Elastic constant C33, elastic constant C11, density and elastic constant C44 for a set of crystals of three elements

Consider 6 crystals of three elements. For each of them, elastic constant C33, elastic constant C11, density and elastic constant C44 were calculated with PW91, using SIESTA 5.4.2, and the results are collected in the table.

```
crystal  structure  C33 (GPa)  C11 (GPa)  density (g/cm³)  C44 (GPa)
K10IN3       P-6m2      29.74      22.47              1.8       3.81
Sc2InN3      P-3m1     361.72     370.59              5.7      89.99
CdHgS2        P3m1      92.45      90.10              6.0      14.22
KMgP        P4/nmm      43.83      76.17              2.0      14.89
Mg2SeS         R3m      83.77      78.18              2.6      15.06
Al3As2N      I-4m2     110.77     166.90              3.7      55.53
```

The density ranges from 1.8 g/cm³ for K10IN3 up to 6.0 g/cm³ for CdHgS2. If the rows are compared pairwise, the one with the higher density usually also has the higher elastic constant C33. CdHgS2 runs against this trend. Its density is higher than that of Sc2InN3 (6.0 g/cm³ against 5.7 g/cm³), yet its elastic constant C33 is lower (92.45 GPa against 361.72 GPa).